**Point defects in crystals that contain germanium: change in volume per atom and distance to the site's neighbours**

The following table gives change in volume per atom and distance to the site's neighbours for 7 point defects in crystals that contain germanium, as calculated by MACE at the MACE-MPA-0 level.

```
crystal,crystal structure,defect,change in volume (%),mean distance to neighbours (Å)
GeTe,R3m,"As-doped, cell of 32 atoms",-1.477,2.892
V3Ge,Pm-3n,4.17% Mo,0.805,2.767
SiGe2Sn,P3m1,"V-doped, +2% biaxial strain in the (0001) plane, cell of 36 atoms",-0.224,2.464
CdGeP2,I-42d,"Ti-doped, cell of 32 atoms",-0.940,2.423
Si5GeSnC5,P3m1,5% B,0.242,2.085
ZnGeO3,R-3,"Sb-doped, cell of 40 atoms",2.173,2.015
GeO2,Pbcn,"V-doped, cell of 24 atoms",1.117,1.953
```

Change in volume per atom: maximum 2.173 % for Sb-doped ZnGeO3, minimum -1.477 % for As-doped GeTe. The data show a general tendency for distance to the site's neighbours to fall as change in volume per atom rises. The tendency does not hold for V3Ge with 4.17% Mo compared with Ti-doped CdGeP2. Although V3Ge with 4.17% Mo has the larger change in volume per atom (0.805 %, against -0.940 % for Ti-doped CdGeP2), its distance to the site's neighbours of 2.767 Å is larger than the 2.423 Å of Ti-doped CdGeP2.